# Volume per atom and net spin moment per atom of crystals that contain mercury

In this section we look at 18 crystals that contain mercury, whose volume per atom and net spin moment per atom were calculated with PBE+U in VASP and are given in the table below. The column for the mean atomic mass requires no calculation, as it is given by the formula of each crystal.

| crystal | structure | volume per atom (Å³) | net moment per atom (μB) | mean atomic mass (u) |
|---|---|---|---|---|
| CsFeHgF6 | Imma | 18.40 | 0.00 | 56 |
| Mn3HgOF6 | P6_3mc | 12.92 | 0.00 | 45 |
| MnHgF4 | I4/mcm | 13.70 | 0.00 | 55 |
| Cr2HgO5 | Cmcm | 14.64 | 0.00 | 48 |
| VMnHgO4 | Cmcm | 13.73 | 0.00 | 53 |
| Nb2NiHg2O8 | C2/c | 13.03 | 0.15 | 60 |
| Na4CrHgO5 | Cmcm | 14.29 | 0.18 | 39 |
| NiHgC2O6 | R-3 | 11.00 | 0.20 | 38 |
| CrGaHg4O7 | P6_3/mmc | 14.82 | 0.23 | 80 |
| CrHg2OF5 | P3_1 | 15.12 | 0.33 | 63 |
| Gd3Hg6Ge5 | Pmmn | 23.51 | 0.52 | 146 |
| Co5HgF12 | Cmmm | 12.94 | 0.83 | 40 |
| MnCoHgF6 | P4_2nm | 14.37 | 0.89 | 48 |
| Cr7HgO12 | R-3 | 10.37 | 1.00 | 38 |
| Cr4HgO7 | C2/c | 14.53 | 1.00 | 43 |
| Fe6HgO8 | Fm-3m | 14.82 | 1.47 | 44 |
| Mn5HgO8 | F-43m | 12.35 | 1.50 | 43 |
| Eu2MgHg2 | P4/mbm | 31.07 | 3.02 | 146 |

Setting the mean atomic mass beside the net spin moment per atom, we see no recognizable trend in the values of this table.